## Crystals that contain scandium: band gap, formation energy and effective hole mass

Below are the band gap, formation energy and effective hole mass of 19 crystals that contain scandium. They were calculated with r2SCAN+rVV10. The program was VASP. The mean atomic mass is fixed by the composition. It was not calculated. Whether each of these crystals can be made is not shown by these calculations. Some have so far existed only on paper.

```
crystal	band gap (eV)	formation energy (eV/atom)	hole mass (mₑ)	mean atomic mass (u)
LaScO3 (P3m1)	3.964	-3.7103	2.0	46.4
LaScAl2O6 (P-3m1)	3.996	-3.4681	1.7	33.4
NaScSn2O6 (P4/mmm)	2.376	-2.1406	1.5	40.1
ScGe2SbS5 (P3m1)	0.865	-0.7889	1.2	52.5
ScAgBr4 (P2/m)	1.658	-1.6182	1.0	78.7
ScInN2 (R3m)	1.586	-1.0402	0.9	46.9
ScGe2SbSe5 (P3m1)	0.711	-0.6797	0.8	78.5
Sc5BN6 (R32)	2.001	-1.7670	0.7	26.6
ScGaTeSe2 (R3m)	0.445	-1.0783	0.6	80.0
ScAgS2 (P-42_1m)	0.943	-1.4482	0.6	54.2
Sc2Se3 (Pnma)	0.454	-1.8691	0.5	65.4
Sc4Te2SeS3 (Cm)	0.499	-1.8493	0.5	61.0
Sc2TeSeS (Cm)	0.493	-1.8055	0.5	65.7
Sc4Te2Se3S (Cm)	0.503	-1.7650	0.5	70.4
ScGeBi3Se7 (P3m1)	0.919	-0.6865	0.5	108.1
ScTaSn2O6 (Pmm2)	1.873	-2.5651	0.5	55.9
Sc2TeSe2 (R3m)	0.678	-1.7289	0.5	75.1
ScInN2 (R-3m)	2.251	-1.1349	0.4	46.9
Sc4GeTe7 (P-3m1)	0.668	-1.1513	0.4	95.5
```

The largest band gap belongs to LaScAl2O6. The smallest band gap belongs to ScGaTeSe2. The table shows a tendency. The mean atomic mass mostly falls as the band gap grows. ScGeBi3Se7 and Sc2Se3 form an exception. ScGeBi3Se7 has the larger band gap of the two, with 0.919 eV against 0.454 eV. Its mean atomic mass, however, is higher, with 108.1 u against 65.4 u. Likewise, ScAgBr4 has a larger band gap than Sc4Te2SeS3, with 1.658 eV against 0.499 eV. Despite this, the mean atomic mass of ScAgBr4 is higher than that of Sc4Te2SeS3, with 78.7 u against 61.0 u. The mean band gap is 3.052 eV for the 4 crystals that contain oxygen. It is 0.978 eV for all other crystals.